**Results: distance to the site's neighbours and maximum atomic spin moment of point defects in crystals that contain zirconium**

For 12 point defects in crystals that contain zirconium, the distance to the site's neighbours and maximum atomic spin moment were computed with PBE using Quantum ESPRESSO 7.5, and the results are collected in the following table.

```
crystal,crystal structure,defect,mean distance to neighbours (Å),max. spin moment of an atom (μB)
Zr3HfO8,I-42m,"Y-doped, cell of 24 atoms",2.27,0.11
Zr3N4,Fd-3m,16.7% Al,2.00,0.11
ZrHfO4,P-4m2,6.25% F,2.20,0.17
ZrTiO4,Pmn2_1,"Al-doped, cell of 24 atoms",1.87,0.18
ZrO2,P2_1/c,12.5% Nb,2.14,0.39
Ba2ZrPbO6,P4/mmm,"N-doped, cell of 40 atoms",2.16,0.59
Zr2HfTiO8,P-42m,12.5% N,2.16,0.62
ZrTi3O8,C222,"V-doped, cell of 36 atoms",2.01,0.71
SrZrO3,cubic perovskite,"V-doped, cell of 40 atoms",1.98,0.77
Zr2FeCo3,R-3m,12.5% Na,2.92,2.16
Li2ZrMoO6,R3,"Co-doped, cell of 40 atoms",2.06,2.30
BaZrO3,cubic perovskite,"Fe-doped, cell of 40 atoms",2.03,3.24
```

For the crystals listed here, the maximum atomic spin moment and the distance to the site's neighbours appear to be unrelated.